## Values of minimum direct gap, lattice parameter a and density across crystals of space group P-43m that contain antimony

This table holds the minimum direct gap, lattice parameter a and density for 7 crystals of space group P-43m that contain antimony. None of it is measured: the numbers were computed with PBEsol, using ABINIT. Unlike the other columns, the mean atomic mass is simply worked out from the formula.

```
crystal      minimum direct gap (eV)  a (Å)  mean atomic mass (u)  density (g/cm³)
Hf4CoIr3Sb4                      1.2  6.205                153.05           12.768
Zr4CoIr3Sb4                      1.3  6.231                123.96           10.212
Ti4CoIr3Sb4                      0.9  6.043                109.51            9.889
Al3GaSb4                         0.7  6.149                 79.71            4.555
Al4Sb3As                         0.9  6.038                 68.52            4.134
Al4SbAs3                         0.6  5.800                 56.81            3.868
Al4SbP3                          0.5  5.643                 40.33            2.980
```

On the whole, the minimum direct gap goes up as the density goes up. Expect some exceptions. Take Hf4CoIr3Sb4 (density 12.768 g/cm³, minimum direct gap 1.2 eV) and Zr4CoIr3Sb4 (density 10.212 g/cm³, minimum direct gap 1.3 eV). The first has the higher density, but its minimum direct gap is smaller, which goes against the trend. The mean minimum direct gap is 1.1 eV among the 3 crystals that contain iridium and 0.7 eV among the rest. The minimum direct gap ranges from 0.5 eV for Al4SbP3 up to 1.3 eV for Zr4CoIr3Sb4.